## Calculated ionisation energy, minimum direct gap and electron affinity for films that contain oxygen

Here I have collected ionisation energy, minimum direct gap and electron affinity for 6 films that contain oxygen. All values were calculated with PBEsol, using VASP. These calculations start from structures relaxed earlier with PBE.

| crystal | crystal structure | film | ionisation energy (eV) | minimum direct gap (eV) | electron affinity (eV) |
|---|---|---|---|---|---|
| MgV2O6(010) | C2/m | 3.5 Å | 7.4 | 2.4 | 5.01 |
| SnO2(010) | – | 12 Å, O at the surface | 7.3 | 1.0 | 6.43 |
| HfO2(100) | P4_2/nmc | 10.8 Å | 6.0 | 3.8 | 2.14 |
| TiO2(101) | rutile | 12.5 Å | 6.6 | 1.9 | 4.76 |
| MgWO4(010) | P2/c | 17.3 Å | 6.9 | 3.3 | 3.68 |
| ZrTiO4(100) | I-4m2 | 7.8 Å | 6.9 | 3.2 | 3.94 |

The ionisation energy is highest for MgV2O6(010), with 7.4 eV, and lowest for HfO2(100), with 6.0 eV. There is a tendency for ionisation energy and electron affinity to go up together, with some exceptions. Compare MgWO4(010) and TiO2(101): ionisation energy 6.9 eV and 6.6 eV, electron affinity 3.68 eV and 4.76 eV. Here the crystal with the higher ionisation energy has the smaller electron affinity, against the trend.